Scope: 13 caesium vacancies. Quantities: maximum atomic spin moment and defect formation energy. All were calculated with PBEsol in Quantum ESPRESSO 7.5.

```
crystal,crystal structure,defect,max. spin moment of an atom (μB),defect formation energy (eV)
CsMnCl3,R3m,"Cs vacancy (site 3 of 3), cell of 29 atoms",4.198,3.939
Cs2CuF6,Fm-3m,"Cs vacancy, cell of 35 atoms",0.351,6.338
Cs2ClF,R-3m,"Cs vacancy, −1.2% biaxial strain in the (0001) plane, cell of 27 atoms",0.160,4.987
CsKHCl,P4mm,"Cs vacancy, cell of 31 atoms",0.128,2.855
CsI,rock salt,"Cs vacancy, cell of 31 atoms",0.110,4.465
CsKF2,P4/mmm,"Cs vacancy, cell of 31 atoms",0.081,5.354
CsKH2F4,I422,"Cs vacancy, −1.5% biaxial strain in the (001) plane, cell of 31 atoms",0.080,6.465
CsF,rock salt,"Cs vacancy, cell of 31 atoms",0.073,-0.003
Cs2LiGaF6,P-3m1,"Cs vacancy, cell of 29 atoms",0.062,6.987
CsBrF4,Immm,"Cs vacancy, cell of 23 atoms",0.062,5.577
CsCaF3,cubic perovskite,"Cs vacancy, cell of 34 atoms",0.056,6.517
Cs2SiF6,Fm-3m,"Cs vacancy, cell of 35 atoms",0.044,7.095
CsHF2,I4/mcm,"Cs vacancy, cell of 31 atoms",0.039,6.571
```

Sorting by maximum atomic spin moment roughly reverses the order by defect formation energy. A larger maximum atomic spin moment mostly means a lower defect formation energy. The trend fails for the Cs vacancy in Cs2CuF6 and the Cs vacancy in CsF. Of the two, the Cs vacancy in Cs2CuF6 has the larger maximum atomic spin moment, at 0.351 μB against 0.073 μB. Yet its defect formation energy of 6.338 eV is higher than the -0.003 eV of the Cs vacancy in CsF. The Cs vacancy in Cs2SiF6 has the highest defect formation energy in the table, at 7.095 eV. The Cs vacancy in CsF has the lowest, at -0.003 eV. The defects are neutral. Their energies are for atoms exchanged with the pure elements.